Listed below are the outward shift of the neighbours and maximum shift of a host atom of 12 arsenic vacancies, each of them calculated at the PBE level with GPAW.

| crystal | crystal structure | defect | mean outward shift of neighbours (Å) | max. shift of a host atom (Å) |
|---|---|---|---|---|
| Ge3As4 | P-43m | As vacancy, cell of 27 atoms | −0.29 | 0.3 |
| AlGa4As5 | Cm | As vacancy (site 2 of 5), cell of 29 atoms | −0.24 | 0.6 |
| AlIn2As3 | P3m1 | As vacancy (next to 4 In), cell of 23 atoms | −0.24 | 0.7 |
| GaAlAs2 | R3m | As vacancy (next to 1 Al and 3 Ga), cell of 27 atoms | −0.21 | 0.4 |
| Al2AsP | P3m1 | As vacancy (site 2 of 2), cell of 31 atoms | −0.18 | 0.2 |
| Ga4SbAs3 | R3m | As vacancy (site 2 of 3), cell of 31 atoms | −0.16 | 0.6 |
| In4As3P | R3m | As vacancy (site 2 of 3), cell of 31 atoms | −0.16 | 0.5 |
| Al2Ga3InAs6 | P3m1 | As vacancy (site 4 of 6), cell of 35 atoms | −0.15 | 0.7 |
| NaMnAs | P4/nmm | As vacancy, cell of 23 atoms | −0.13 | 0.1 |
| AlGa2InAs4 | R3m | As vacancy (next to 4 Ga), cell of 31 atoms | −0.09 | 0.5 |
| ZnGeAs2 | I-42d | As vacancy, cell of 31 atoms | 0.05 | 0.4 |
| Sr2TlAsI2 | P-6m2 | As vacancy, +0.75% biaxial strain in the (0001) plane, cell of 23 atoms | 0.25 | 0.7 |

The largest outward shift of the neighbours in the table is found for the As vacancy in Sr2TlAsI2, namely 0.25 Å, and the smallest for the As vacancy in Ge3As4, namely −0.29 Å. In this table, the maximum shift of a host atom and the outward shift of the neighbours do not appear to be related in any clear way.